Computed Young's modulus and bulk modulus across crystals that contain palladium

We calculated the Young's modulus and bulk modulus for 12 crystals that contain palladium using EAM in LAMMPS 22 Jul 2025, and the results are gathered in the table. No calculation is behind the mean atomic mass. It is fixed by the composition given in the formula.

| crystal | Young's modulus (GPa) | bulk modulus (GPa) | mean atomic mass (u) |
|---|---|---|---|
| FeCo4Pd (Cm) | 143.4 | 170 | 66.33 |
| AuPd3Pt (Pmmn) | 131.7 | 195 | 142.26 |
| Co3Pd2 (R-3m) | 166.3 | 184 | 77.93 |
| Co4NiPd3 (Amm2) | 143.5 | 175 | 76.71 |
| Fe6CoPd5 (P4/mmm) | 137.7 | 168 | 77.18 |
| Fe3CoPd8 (P2/m) | 161.3 | 195 | 89.82 |
| Ni3Pd (I4/mmm) | 159.0 | 157 | 70.62 |
| Co3PdPt3 (R3) | 183.1 | 246 | 124.07 |
| FePd3 (Cmmm) | 156.5 | 195 | 93.78 |
| Co3Pd3Pt2 (P4mm) | 175.8 | 228 | 110.78 |
| Fe2Co2NiPd3 (P2/m) | 145.5 | 170 | 75.94 |
| TiPd5 (F-43m) | 121.8 | 163 | 96.66 |

Crystals with a higher mean atomic mass tend to have a higher bulk modulus as well, though the trend has exceptions. Compare TiPd5 with Co4NiPd3. The mean atomic mass is 96.66 u for TiPd5 and 76.71 u for Co4NiPd3, so TiPd5 has the higher mean atomic mass. Even so, its bulk modulus is lower: 163 GPa against 175 GPa. AuPd3Pt is another exception. Its mean atomic mass is higher than that of Co3Pd3Pt2 (142.26 u against 110.78 u), yet its bulk modulus, at 195 GPa, is lower than the 228 GPa of Co3Pd3Pt2. For the 3 entries that contain platinum, the bulk modulus averages 223 GPa. For all other entries the average is 175 GPa.